Crystals of space group P2/m that contain nitrogen: calculated lattice parameter a, formation energy, density and lattice parameter b

This table gives the lattice parameter a, formation energy, density and lattice parameter b of 14 crystals of space group P2/m that contain nitrogen, as obtained from WC calculations carried out in SIESTA 5.4.2.

| crystal | a (Å) | formation energy (eV/atom) | density (g/cm³) | b (Å) |
|---|---|---|---|---|
| TiNb2MoN4 | 4.98 | −1.39 | 7.81 | 2.895 |
| NbMo3N4 | 4.95 | −0.97 | 8.97 | 2.867 |
| HfNb7N8 | 5.43 | −1.49 | 9.07 | 3.112 |
| HfNb2MoN4 | 5.06 | −1.34 | 9.95 | 2.938 |
| Nb7MoN8 | 5.39 | −1.26 | 8.42 | 3.091 |
| TiMo3N4 | 4.92 | −1.13 | 8.29 | 2.846 |
| ZrNb7N8 | 5.42 | −1.48 | 8.20 | 3.120 |
| ZrMo3N4 | 5.00 | −1.05 | 8.67 | 2.909 |
| YScAlInN4 | 5.44 | −1.39 | 5.89 | 3.244 |
| HfNb2N3 | 5.46 | −1.64 | 10.29 | 3.133 |
| Zr2HfN3 | 5.58 | −2.17 | 9.48 | 3.211 |
| YScGaInN4 | 5.67 | −1.10 | 6.36 | 3.224 |
| YAl2InN4 | 5.37 | −1.15 | 5.93 | 3.160 |
| ZrNb2MoN4 | 5.08 | −1.33 | 8.20 | 2.943 |

In most cases, a larger lattice parameter a goes together with a larger lattice parameter b. HfNb7N8 is an exception to this trend: its lattice parameter a is larger than that of YAl2InN4 (5.43 Å against 5.37 Å), yet its lattice parameter b is smaller (3.112 Å against 3.160 Å). Of all entries, YScGaInN4 shows the largest lattice parameter a, at 5.67 Å, while TiMo3N4 shows the smallest lattice parameter a, at 4.92 Å. The mean lattice parameter a is 5.05 Å for the 7 crystals that contain molybdenum and 5.48 Å for all other entries. The series TiNb2MoN4 4.98 Å, ZrNb2MoN4 5.08 Å, HfNb2MoN4 5.06 Å differs in a single element, taken from successive rows of one group, yet the lattice parameter a shows no steady trend along it.